### Table of effective electron mass, density and mean nearest-neighbour distance for crystals that contain potassium

This table holds calculated effective electron mass, density and mean nearest-neighbour distance for 14 crystals that contain potassium. The calculations used PBEsol+D3 and were run in SIESTA. The mean atomic mass column is derived from the formulas, not from the calculations.

```
crystal	electron mass (mₑ)	density (g/cm³)	mean atomic mass (u)	mean nearest-neighbour distance (Å)
K2BiSbO6 (R3)	0.532	5.1	50	2.1687
K3AuO (Pm-3m)	0.305	4.1	66	2.7801
CsKAgSbCl6 (F-43m)	0.353	3.6	61	2.8103
Cs2RbKS6 (Cm)	0.615	3.4	58	2.5872
Cs3KNa4Se4 (P-43m)	0.283	3.2	70	3.2461
CsKS3 (Cmc2_1)	0.646	3.2	54	2.5720
K2SiF6 (Fm-3m)	0.560	2.9	24	1.9583
CsK3Na4Se4 (P-43m)	0.279	2.8	55	3.1351
K2Te (antifluorite)	0.280	2.6	69	3.4783
KF (rock salt)	0.544	2.6	29	2.6403
K6ZnCdH10 (I-42m)	0.541	2.3	23	2.1375
K3ZnH5 (I4/mcm)	0.554	2.1	21	2.1036
K2HF (P4/mmm)	0.700	2.1	25	2.6889
KH (rock salt)	0.469	1.5	20	2.7843
```

At the top of the density range is K2BiSbO6 with 5.1 g/cm³, and at the bottom is KH with 1.5 g/cm³. The mean atomic mass and the density tend to move together in this set: crystals with a higher mean atomic mass usually have a higher density. Against this trend, K2Te has a density of 2.6 g/cm³, which is lower than the 5.1 g/cm³ of K2BiSbO6, although its mean atomic mass of 69 u is higher than the 50 u of K2BiSbO6. I find K2Te to be less dense than K2BiSbO6 although its atoms are heavier on average. The larger volume per atom accounts for this: 43.2 Å³ for K2Te and 16.4 Å³ for K2BiSbO6. The mean density is 2.0 g/cm³ for the 4 crystals that contain hydrogen and 3.4 g/cm³ for all other crystals in the table.